Below are 9 crystals that contain magnesium with their volume per atom and band gap. All values were calculated with HSEsol using the unnamed plane-wave code.

| crystal | structure | volume per atom (Å³) | band gap (eV) |
|---|---|---|---|
| MgGeAs2 | I-42d | 24.2 | 1.58 |
| MgZnGe2As4 | I-4 | 23.1 | 1.21 |
| Y3MgN | Pm-3m | 22.7 | 0.00 |
| MgCdS2 | P4/mmm | 18.6 | 1.08 |
| MgScAg2 | Heusler | 18.6 | 0.00 |
| MgScAu2 | Heusler | 18.0 | 0.00 |
| MgScZn2 | Heusler | 17.3 | 0.00 |
| MgScCu2 | Heusler | 15.9 | 0.00 |
| Mg2ZnC3N6 | C2/m | 10.6 | 4.32 |

Sorting by volume per atom gives no recognisable order in band gap.